Calculated values of electron affinity, ionisation energy and band gap are given for 10 films that contain aluminium. All calculations were carried out in CP2K at the LDA level. The geometries are those obtained from an earlier relaxation with PBE.

```
crystal             crystal structure    film  electron affinity (eV)  ionisation energy (eV)  band gap (eV)
Al5InN6(10-10)                   P31m  14.4 Å                   3.805                     6.3          2.471
AlGa2P3(11-20)                   P3m1   3.9 Å                   3.971                     5.9          1.953
GaAlP2(11-20)                    P3m1   9.7 Å                   4.200                     5.8          1.563
Al2Ga3As5(100)                   Imm2   4.1 Å                   3.762                     5.5          1.706
AlTlAsP(010)                       Pm  10.4 Å                   4.537                     5.3          0.807
Al4GaSb2As3(11-20)                R3m   6.3 Å                   4.992                     5.2          0.202
GaAlAs2(100)                       C2  20.3 Å                   4.205                     5.2          0.958
AlGaIn3As3N2(010)                  Cm   7.8 Å                   4.492                     5.2          0.662
NaAlAsI(110)                     Fmmm  11.7 Å                   3.842                     4.4          0.564
K2NaAlAs2(010)                   Ibam  15.1 Å                   1.479                     2.2          0.740
```

A tendency is seen for the band gap to be larger where the ionisation energy is higher. One deviation is found for Al4GaSb2As3(11-20) and K2NaAlAs2(010). The ionisation energy is 5.2 eV for Al4GaSb2As3(11-20) and 2.2 eV for K2NaAlAs2(010), while the band gap is 0.202 eV and 0.740 eV, so the band gap of Al4GaSb2As3(11-20) is smaller despite its higher ionisation energy. A mean band gap of 0.806 eV is obtained for the 7 crystals that contain arsenic, compared with 1.996 eV for the others. At the upper end of the range of band gap lies Al5InN6(10-10) with 2.471 eV. At the lower end lies Al4GaSb2As3(11-20) with 0.202 eV.